Density of states near the Fermi level, work function and surface energy for films with (010) faces that contain carbon

The table below gives calculated density of states near the Fermi level, work function and surface energy for 6 films with (010) faces that contain carbon, obtained with PBE as implemented in SIESTA.

```
crystal        crystal structure    film  DOS within 0.2 eV of the Fermi level (states/eV per atom)  work function (eV)  surface energy (J/m²)
Mo2C(010)                   Pbcn   9.1 Å                                                       0.71                 3.8                    3.1
ZrTiW2C4(010)               C2/m   7.8 Å                                                       0.49                 3.6                    3.0
MoSi2C3(010)                Imm2  14.5 Å                                                       0.38                 5.2                    1.7
Hf2CN(010)                  Pmmn   9.2 Å                                                       0.14                 2.6                    1.7
SiC(010)                      Cm   7.0 Å                                                       0.18                 4.7                    1.4
Si5GeC2(010)                  Cm  10.6 Å                                                       0.20                 4.4                    0.9
```

On the whole, surface energy and density of states near the Fermi level rise together: where the surface energy is higher, the density of states near the Fermi level tends to be higher as well. One counter-example is Hf2CN(010), whose surface energy of 1.7 J/m² is higher than the 0.9 J/m² of Si5GeC2(010). Even so, its density of states near the Fermi level is lower, at 0.14 states/eV per atom compared with 0.20 states/eV per atom. At 3.1 J/m², the surface energy of Mo2C(010) is the highest in the table, whereas that of Si5GeC2(010), at 0.9 J/m², is the lowest.